For 9 crystals that contain tungsten, the formation energy and mean nearest-neighbour distance were computed at the PBE+D3(BJ) level with GPAW. The results are collected in the table. No calculation is required for the mean atomic mass, which is determined by the formula.

| crystal | structure | formation energy (eV/atom) | mean atomic mass (u) | mean nearest-neighbour distance (Å) |
|---|---|---|---|---|
| NbWSe3S | Cm | -0.794 | 91.0 | 2.489 |
| WMo3Te8 | Pm | -0.219 | 124.4 | 2.727 |
| TiW3SeS7 | P3m1 | -0.984 | 75.2 | 2.420 |
| W3SnSe3S5 | P3m1 | -0.576 | 89.0 | 2.502 |
| NbWSe4 | C2/m | -0.704 | 98.8 | 2.545 |
| WMoSe2S2 | Cm | -0.810 | 83.6 | 2.444 |
| ReW2MoS8 | P3m1 | -0.833 | 75.5 | 2.402 |
| TaPtW2Se8 | P-6m2 | -0.433 | 114.6 | 2.555 |
| HfWS4 | Pmma | -1.113 | 81.8 | 2.445 |

The mean atomic mass is mostly higher where the formation energy is higher. An exception is formed by TiW3SeS7 and HfWS4: the formation energy of TiW3SeS7 (-0.984 eV/atom) is higher than that of HfWS4 (-1.113 eV/atom), yet its mean atomic mass (75.2 u) is lower than that of HfWS4 (81.8 u).

Of all entries, the formation energy is highest for WMo3Te8 (-0.219 eV/atom) and lowest for HfWS4 (-1.113 eV/atom). For the 6 crystals that contain sulfur, the formation energy averages -0.852 eV/atom, whereas the remaining crystals average -0.452 eV/atom.